Below, the maximum gap near the Fermi level, maximum shift of a host atom, maximum atomic spin moment and defect formation energy are listed for 8 point defects in crystals that contain nitrogen. These values were obtained from calculations with r2SCAN in the unnamed code.

```
crystal	crystal structure	defect	max. gap near the Fermi level (eV)	max. shift of a host atom (Å)	max. spin moment of an atom (μB)	defect formation energy (eV)
SrN6	Fddd	N vacancy (2-fold site), cell of 55 atoms	3.572	0.60	0.175	0.7
Ge3N4	P31c	N vacancy (site 2 of 4), cell of 27 atoms	1.545	0.09	0.051	3.0
Mg3BN3	P4/mmm	Mg vacancy (5-fold site), cell of 55 atoms	1.157	0.17	0.390	3.3
LiGe2N3	Cmc2_1	N vacancy (3-fold site), cell of 35 atoms	1.270	0.23	0.120	3.3
AlBN2	Pmc2_1	H interstitial, cell of 65 atoms	2.746	0.70	0.163	3.4
Li2PNO2	Cmc2_1	N interstitial, cell of 49 atoms	3.794	0.78	0.210	4.4
ScGaN2	P-4m2	Ga vacancy, cell of 31 atoms	1.743	0.38	0.468	7.1
AlGa2N3	Imm2	Ga vacancy, cell of 29 atoms	1.764	0.19	0.511	7.4
```

A tendency can be seen for the maximum shift of a host atom to be larger where the maximum gap near the Fermi level is larger. Against this tendency, the N vacancy in SrN6 has a larger maximum gap near the Fermi level than the H interstitial in AlBN2 (3.572 eV against 2.746 eV) and still a smaller maximum shift of a host atom (0.60 Å against 0.70 Å). The maximum shift of a host atom ranges from 0.09 Å for the N vacancy in Ge3N4 to 0.78 Å for the N interstitial in Li2PNO2. All defects are neutral, and the energies given are for atoms exchanged with the pure elements.